For 17 crystals of three elements, the table gives the density and minimum direct gap. These are calculated values, obtained with PBEsol in GPAW 26.7.0.

```
crystal,structure,density (g/cm³),minimum direct gap (eV)
Li6MgCl8,Fm-3m,2.18,6.00
Cs5RbF6,P-3m1,4.65,5.73
HfSiO4,P-3m1,3.31,3.97
SiGeO4,P-6m2,2.36,3.85
CaTiO3,R3m,3.91,2.97
Mg4Se3S,Cm,3.02,2.64
LiGaS2,P2_1,2.88,2.38
AlAsO4,P-42_1m,5.01,1.83
LuTlSe2,R-3m,8.35,1.59
Y2AsN,P3m1,4.63,1.32
ZnCd2S3,Imm2,4.72,1.21
Cs4HgP2,R-3m,4.36,1.14
Zn3CdSe4,Pm,5.47,0.94
Cd3Te2S,I-4m2,5.66,0.52
Cr2MoSi6,C222,5.55,0.42
KCdAs,P4/nmm,4.70,0.18
MgAs2O6,P-42_1m,5.00,0.16
```

The density spans a range from 2.18 g/cm³ for Li6MgCl8 up to 8.35 g/cm³ for LuTlSe2, which mark the lowest and highest values in the set. The density mostly runs against the minimum direct gap. Crystals whose minimum direct gap is larger generally show a lower density. There are exceptions, LuTlSe2 among them. Its minimum direct gap (1.59 eV) is larger than that of KCdAs (0.18 eV), while its density (8.35 g/cm³) is higher than that of KCdAs (4.70 g/cm³). There is also an exception in Cs5RbF6 relative to LiGaS2. Its minimum direct gap of 5.73 eV is larger than the 2.38 eV of LiGaS2, but its density of 4.65 g/cm³ is higher than LiGaS2's 2.88 g/cm³. A mean density of 5.61 g/cm³ is found for the 3 crystals that contain selenium, against 4.21 g/cm³ for the remaining ones.